## Calculated band gaps for crystals of space group P-3m1

Here we list band gaps for 7 crystals of space group P-3m1. The calculations used r2SCAN+rVV10 and were run in VASP 6.6.1. Before these calculations, all structures had been relaxed with rev-vdW-DF2. Note on mean atomic mass: it is derived from the formula alone.

```
crystal    mean atomic mass (u)  band gap (eV)
MgGa2H8                    15.6           4.10
Ge2Sb2Se5                  87.1           0.22
Sc4GeTe7                   95.5           0.58
MgB2H8                      4.9           5.26
MgAl2H8                     7.8           5.06
Y2Ge2O5                    44.8           0.73
MgIn2H8                    23.8           3.50
```

Sorting by band gap roughly reverses the order by mean atomic mass. Crystals with a larger band gap mostly have a lower mean atomic mass. One exception is Sc4GeTe7. It has a larger band gap than Ge2Sb2Se5 (0.58 eV against 0.22 eV), but its mean atomic mass is higher (95.5 u against 87.1 u). The band gap is largest for MgB2H8 and smallest for Ge2Sb2Se5. The values are 5.26 eV and 0.22 eV.